**Sheets that contain antimony: effective hole mass and energy above the bulk from calculation**

This table reports the effective hole mass and energy above the bulk of 11 sheets that contain antimony, calculated with PBE+D3(BJ) using GPAW.

```
crystal,form,hole mass (mₑ),energy above the bulk (J/m²)
Sc2BiSbTe2Se4,single layer,0.41,0.547
Bi2Sb2Te4SeS,2 layers,0.41,0.481
InBi2SbTe6,2 layers,0.31,0.461
ScBiSb2Te6,single layer,0.87,0.446
ScSb3Te4Se2,single layer,0.71,0.443
ScBi2SbTe6,single layer,0.81,0.441
BiSbSe3,single layer,0.67,0.411
AgSbP2Se6,single layer,0.90,0.324
Sb2IBrO2,single layer,0.41,0.311
SbAsI6,single layer,1.12,0.223
AgSbBr4,2 layers,1.36,0.220
```

- In most cases, a higher energy above the bulk goes together with a smaller effective hole mass.
- This does not hold for ScBiSb2Te6 compared with Sb2IBrO2. With a higher energy above the bulk, 0.446 J/m² versus 0.311 J/m², ScBiSb2Te6 nonetheless has a larger effective hole mass, 0.87 mₑ versus 0.41 mₑ.
- On average, crystals that contain bismuth (6 of them) show an effective hole mass of 0.58 mₑ, and the others one of 0.90 mₑ.